Volume per atom, density of states near the Fermi level, formation energy and density in crystals that contain tungsten

Here are 13 crystals that contain tungsten, each with its volume per atom, density of states near the Fermi level, formation energy and density as calculated by r2SCAN+D3(BJ). The calculations were run in the unnamed plane-wave code.

| crystal | volume per atom (Å³) | DOS within 0.2 eV of the Fermi level (states/eV per atom) | formation energy (eV/atom) | density (g/cm³) |
|---|---|---|---|---|
| RbWO3 (cubic perovskite) | 12.416 | 0.21 | -2.266 | 8.5 |
| NbW2S6 (Cm) | 18.275 | 0.30 | -1.093 | 6.6 |
| NaWO3 (cubic perovskite) | 11.584 | 0.20 | -2.312 | 7.3 |
| ZrWTe2S2 (P-6m2) | 23.846 | 0.46 | -0.886 | 6.9 |
| LiWO3 (cubic perovskite) | 11.459 | 0.19 | -2.207 | 6.9 |
| LiWO3 (R-3c) | 10.297 | 0.27 | -2.295 | 7.7 |
| NbWS4 (P-6m2) | 18.656 | 0.44 | -1.122 | 6.0 |
| TaWMoS6 (P3m1) | 18.285 | 0.25 | -1.101 | 6.6 |
| ReWTe2Se2 (P3m1) | 23.003 | 0.61 | -0.126 | 9.4 |
| ReWTe2S2 (P-6m2) | 21.601 | 0.27 | -0.215 | 8.8 |
| HfWS4 (P-6m2) | 19.870 | 0.20 | -1.235 | 6.8 |
| TaWSe4 (P-6m2) | 21.273 | 0.39 | -0.757 | 8.9 |
| NbWTe2S2 (P-6m2) | 22.134 | 0.65 | -0.677 | 7.5 |

- As a rule of thumb, the formation energy follows the volume per atom here. A crystal whose volume per atom is larger mostly has a formation energy that is higher.
- One exception is ZrWTe2S2. Its volume per atom of 23.846 Å³ is larger than the 21.601 Å³ of ReWTe2S2, but its formation energy, at -0.886 eV/atom, is lower than that of ReWTe2S2, at -0.215 eV/atom.
- A further exception appears with HfWS4 and NbW2S6. The volume per atom of HfWS4 is larger, at 19.870 Å³ compared with 18.275 Å³ for NbW2S6, but its formation energy, -1.235 eV/atom, is lower than that of NbW2S6, which is -1.093 eV/atom.
- No crystal here exceeds ZrWTe2S2 in volume per atom, which reaches 23.846 Å³, and none falls below LiWO3 (R-3c), at 10.297 Å³.